C-axis thermal expansion coefficient at 300 K, heat capacity at 300 K and shear modulus for a set of crystals of space group P4/mmm: calculated values

The following table contains 14 crystals of space group P4/mmm. For each, the c-axis thermal expansion coefficient at 300 K, heat capacity at 300 K and shear modulus were computed with PET-OMAD-S in UPET.

```
crystal  c-axis thermal expansion coefficient at 300 K (×10⁻⁶/K)  isobaric heat capacity at 300 K (J/(K·mol of atoms))  shear modulus (GPa)
TiTaC2                                                         7                                                  18.0               171.05
ZrTaC2                                                         6                                                  18.6               161.89
HfTiCN                                                         7                                                  18.7               176.19
HfTaC2                                                         6                                                  18.7               168.00
HfTiC2                                                         7                                                  18.8               159.72
HfNbC2                                                         6                                                  18.9               160.00
ScAlN2                                                        17                                                  19.1               173.70
Zr2CN                                                          6                                                  19.3               152.55
VWSi4                                                          7                                                  21.6               152.70
WMoSi4                                                         7                                                  21.6               163.64
NbWSi4                                                         8                                                  22.1               135.50
WMo3                                                           5                                                  23.5               100.11
TaRh                                                          10                                                  24.5                81.04
Hg2Ir                                                          9                                                  24.7                50.32
```

Crystals with a higher shear modulus tend to have a lower heat capacity at 300 K, although the relation is not strict. Not every pair follows the trend, however. ScAlN2 has a higher shear modulus than ZrTaC2, with 173.70 GPa compared with 161.89 GPa, but its heat capacity at 300 K of 19.1 J/(K·mol of atoms) is higher than the 18.6 J/(K·mol of atoms) of ZrTaC2. Descending one group of the periodic table gives the series TiTaC2 18.0 J/(K·mol of atoms), ZrTaC2 18.6 J/(K·mol of atoms), HfTaC2 18.7 J/(K·mol of atoms). The heat capacity at 300 K increases steadily along it.